### Computed maximum atomic spin moment and gap between filled and empty levels for a set of point defects in crystals that contain oxygen

Using VASP with MS2, we calculated the maximum atomic spin moment and gap between filled and empty levels of 15 point defects in crystals that contain oxygen. The table summarizes the values. All calculations used structures that had been relaxed beforehand with PBEsol.

| crystal | crystal structure | defect | max. spin moment of an atom (μB) | gap between filled and empty levels (eV) |
|---|---|---|---|---|
| SiO2 | P3_121 | 5.56% N | 0.57 | 1.81 |
| ZnGeO3 | R3c | Zn-on-Ge antisite, cell of 40 atoms | 0.14 | 0.00 |
| Cu2O | Pn-3m | F interstitial, cell of 25 atoms | 0.16 | 0.00 |
| LaYAl2O6 | R32 | Pb-doped, cell of 40 atoms | 0.29 | 0.41 |
| CsPH2O4 | P2_1/m | Cs vacancy, cell of 31 atoms | 0.17 | 0.11 |
| CsAlO2 | Fd-3m | Sn-doped, cell of 32 atoms | 0.24 | 0.24 |
| TaNbO5 | Pmc2_1 | Ta vacancy, cell of 27 atoms | 1.26 | 0.49 |
| MgZnO2 | P3m1 | Zn vacancy, cell of 35 atoms | 0.28 | 0.03 |
| AlInO3 | R32 | Pb-doped, cell of 40 atoms | 0.20 | 0.00 |
| K3NaCr2O8 | P-3m1 | 12.5% Br | 0.82 | 0.56 |
| La3FeO6 | Cmc2_1 | 8.33% N | 1.41 | 0.87 |
| TiO2 | rutile | 25% In | 0.25 | 0.00 |
| LaB2ClO4 | P-1 | N-doped, cell of 32 atoms | 0.57 | 1.41 |
| ZrHf3O8 | P-42m | Hf vacancy (site 2 of 2), cell of 23 atoms | 0.64 | 0.89 |
| VO2 | Pnma | F interstitial, cell of 25 atoms | 1.08 | 0.13 |

Of the crystals in the table, 3 contain lanthanum. Their mean gap between filled and empty levels is 0.90 eV, while the remaining crystals average 0.35 eV. The gap between filled and empty levels and the maximum atomic spin moment mostly move in the same direction. A crystal with a larger gap between filled and empty levels usually also has a larger maximum atomic spin moment. One exception: SiO2 with 5.56% N has a larger gap between filled and empty levels than the Ta vacancy in TaNbO5 (1.81 eV against 0.49 eV), while the maximum atomic spin moment of SiO2 with 5.56% N is smaller (0.57 μB against 1.26 μB). N-doped LaB2ClO4 and the F interstitial in VO2 likewise go against the tendency. With a gap between filled and empty levels of 1.41 eV, N-doped LaB2ClO4 is above the F interstitial in VO2 at 0.13 eV. Even so, the maximum atomic spin moment of N-doped LaB2ClO4 is smaller: 0.57 μB against 1.08 μB.